The table lists band gap and effective hole mass for 10 crystals of space group Cm. All values were calculated with PBE in GPAW. All calculations start from structures relaxed with PBEsol.

```json
[
  {"crystal": "AlGaInP3", "band gap (eV)": 1.551, "hole mass (mₑ)": 0.25},
  {"crystal": "ScGe2BiTe4Se", "band gap (eV)": 0.598, "hole mass (mₑ)": 0.23},
  {"crystal": "Mg5HgTe2Se3S", "band gap (eV)": 1.481, "hole mass (mₑ)": 0.49},
  {"crystal": "AlGaIn4P6", "band gap (eV)": 1.064, "hole mass (mₑ)": 0.19},
  {"crystal": "Zn3Cd3Te5S", "band gap (eV)": 0.697, "hole mass (mₑ)": 0.21},
  {"crystal": "Sc3AlO6", "band gap (eV)": 3.739, "hole mass (mₑ)": 2.36},
  {"crystal": "Si3GeC4", "band gap (eV)": 2.291, "hole mass (mₑ)": 0.66},
  {"crystal": "Mg5HgTe3Se2S", "band gap (eV)": 1.437, "hole mass (mₑ)": 0.41},
  {"crystal": "Al3GaIn2P6", "band gap (eV)": 1.412, "hole mass (mₑ)": 0.26},
  {"crystal": "Si3PbC4", "band gap (eV)": 1.563, "hole mass (mₑ)": 0.62}
]
```

Most pairs of crystals follow one pattern. The one with the larger band gap also has the larger effective hole mass. Compare AlGaInP3 and Mg5HgTe3Se2S. The band gap is larger for AlGaInP3 (1.551 eV) than for Mg5HgTe3Se2S (1.437 eV). The effective hole mass is smaller for AlGaInP3 (0.25 mₑ) than for Mg5HgTe3Se2S (0.41 mₑ). The 4 crystals that contain tellurium have a mean band gap of 1.053 eV. The rest average 1.937 eV. The band gap ranges from 0.598 eV for ScGe2BiTe4Se to 3.739 eV for Sc3AlO6.